For 12 crystals that contain yttrium, the band gap, refractive index and effective electron mass were computed with VASP 6.6.1 using PBEsol. The values are collected in the table below.

| crystal | band gap (eV) | long-wavelength refractive index | electron mass (mₑ) |
|---|---|---|---|
| YGaO3 (R-3c) | 4.08 | 2.2 | 0.513 |
| Y2HfTiO7 (Imma) | 2.91 | 2.3 | 1.202 |
| YScAl2O6 (Imm2) | 3.83 | 2.1 | 1.388 |
| YPO4 (I4_1/amd) | 5.96 | 1.8 | 1.437 |
| YBiO3 (P-3m1) | 2.05 | 2.5 | 0.561 |
| YScAlInO6 (R3) | 3.39 | 2.1 | 0.442 |
| Y2TeO2 (I4/mmm) | 1.01 | 2.7 | 1.971 |
| KYO2 (R-3m) | 3.97 | 1.9 | 0.680 |
| YScO3 (R32) | 4.36 | 2.1 | 2.140 |
| YAl2InN4 (I-4) | 1.79 | 2.5 | 0.249 |
| YScIn2N4 (Pmm2) | 1.43 | 3.1 | 0.224 |
| Cs2NaYBr6 (Fm-3m) | 4.17 | 1.8 | 1.184 |

Averaged over the 3 crystals that contain indium, the refractive index is 2.6, whereas the others average 2.2. Where the band gap is larger, the refractive index is usually lower. A comparison of YGaO3 with YScAl2O6 runs the other way. With 4.08 eV against 3.83 eV, the band gap of YGaO3 is larger, while its refractive index, 2.2 against 2.1, is higher.